The table below lists the outward shift of the neighbours and maximum shift of a host atom of 12 point defects in crystals that contain nickel, all calculated with r2SCAN in the unnamed code.

| crystal | crystal structure | defect | mean outward shift of neighbours (Å) | max. shift of a host atom (Å) |
|---|---|---|---|---|
| ZrNiRuSi2 | I-4m2 | Ru vacancy, cell of 24 atoms | -0.196 | 0.20 |
| LiNi2P2 | I4/mmm | Ni vacancy, cell of 24 atoms | -0.036 | 0.07 |
| HfCoNiSi2 | C2/m | Hf vacancy, cell of 29 atoms | -0.002 | 0.08 |
| NiPtMo | Imm2 | Pt-on-Ni antisite, cell of 27 atoms | 0.030 | 0.05 |
| LaYNi2C4 | Pmm2 | Y vacancy, cell of 31 atoms | 0.146 | 0.26 |
| FeNi6Pt | Fm-3m | Ni-on-Pt antisite, cell of 32 atoms | -0.041 | 0.04 |
| Co3Ni3P4 | Pmm2 | P-on-Co antisite (site 2 of 2), cell of 30 atoms | -0.008 | 0.26 |
| Co2NiSi6 | Immm | Co-on-Ni antisite, cell of 36 atoms | -0.024 | 0.03 |
| CoNiPtSi3 | R3m | Si vacancy (next to 1 Co, 3 Ni, 3 Pt and 3 Si), cell of 23 atoms | 0.002 | 0.09 |
| NiO | P4_2/mmc | O vacancy, cell of 31 atoms | -0.117 | 0.12 |
| In2Ni3S2 | R-3m | Ni vacancy, cell of 27 atoms | -0.199 | 0.30 |
| InNi3Sn2 | P6/mmm | Sn vacancy, cell of 35 atoms | 0.045 | 0.25 |

With 0.146 Å, the Y vacancy in LaYNi2C4 shows the largest outward shift of the neighbours of the set, whereas the Ni vacancy in In2Ni3S2, at -0.199 Å, shows the smallest outward shift of the neighbours. Judging from these values, outward shift of the neighbours and maximum shift of a host atom are not related in any evident manner.